This table holds maximum shift of a host atom and gap between filled and empty levels for 12 sulfur vacancies, all calculated in VASP 6.6.1 at the PBE level.

```
crystal,crystal structure,defect,max. shift of a host atom (Å),gap between filled and empty levels (eV)
MgS,rock salt,"S vacancy, cell of 31 atoms",0.070,1.3
WS2,–,"S vacancy, sheet, cell of 35 atoms",0.094,1.3
MoSBr,F-43m,"S vacancy, cell of 23 atoms",0.101,0.8
Mg2SeS,R3m,"S vacancy (site 1 of 2), cell of 31 atoms",0.332,1.5
CdS,wurtzite,"S vacancy, cell of 35 atoms",0.621,1.5
Cd2HgS3,P3m1,"S vacancy (next to 4 Cd), −1% biaxial strain in the (0001) plane, cell of 23 atoms",0.696,0.7
Zn6SeS5,Cm,"S vacancy (site 4 of 5), cell of 23 atoms",0.752,1.5
Zn2SeS,P3m1,"S vacancy (site 1 of 3), cell of 35 atoms",0.768,1.4
AlAgS2,I-42d,"S vacancy, cell of 31 atoms",1.209,1.6
Cd5HgSe4S2,P3m1,"S vacancy (next to 1 Cd and 3 Hg), cell of 35 atoms",1.463,0.9
ScAgS2,R3m,"S vacancy (4-fold site), cell of 27 atoms",1.878,1.2
Hg2SeS,P3m1,"S vacancy, cell of 35 atoms",2.074,0.0
```

In this set, gap between filled and empty levels does not follow maximum shift of a host atom in any clear way. Gap between filled and empty levels is largest for the S vacancy in AlAgS2, at 1.6 eV, and smallest for the S vacancy in Hg2SeS, at 0.0 eV. Mean gap between filled and empty levels: 0.5 eV for the 3 crystals that contain mercury, 1.3 eV for the rest.